Crystals that contain bromine: formation energy and band gap

The following table gathers calculated formation energy and band gap for 16 crystals that contain bromine. The calculations were performed in VASP at the r2SCAN level. The mean atomic mass depends only on the formula and is therefore not a calculated quantity.

```
crystal       structure  mean atomic mass (u)  formation energy (eV/atom)  band gap (eV)
Ag2Br3             R-3c                  91.1                     −0.4812           0.00
Ag4Br3Cl          P-43m                  88.3                     −0.5250           1.51
CuBiBr4            R-3m                  98.7                     −0.5321           0.84
RbPb2AsBr2        P-6m2                 122.4                     −1.0122           0.41
Sc3C2Br           P-3m1                  39.8                     −1.1366           0.86
Cs2PbI5Br          I4mm                 131.9                     −1.1955           0.00
Cs2InPBr6        P4/mmm                  89.1                     −1.2260           0.00
CsRbSnI5Br         Imm2                 116.8                     −1.2532           0.52
K2TeBr6          P4/mnc                  76.1                     −1.2771           2.38
K3SbBr6           Fm-3m                  71.8                     −1.5013           3.17
Ba2BrN             R-3m                  92.1                     −1.5230           1.31
Cs2Sn2Br3Cl3       Pmm2                  84.9                     −1.5418           1.14
Cs2SnBr3Cl3        R-3m                  81.2                     −1.6744           2.27
Li6BrClO2        P4/mmm                  18.9                     −1.9809           5.31
RbZn2BBr2O3         R32                  48.3                     −1.9820           4.29
Sr3AsBr3          Pm-3m                  82.5                     −2.1920           1.86
```

Taken as a whole, the table shows the band gap decreasing as the mean atomic mass increases, albeit not in every case. Compare Cs2SnBr3Cl3 with Sc3C2Br. With 81.2 u against 39.8 u, Cs2SnBr3Cl3 has a higher mean atomic mass, yet its band gap of 2.27 eV is larger than the 0.86 eV of Sc3C2Br.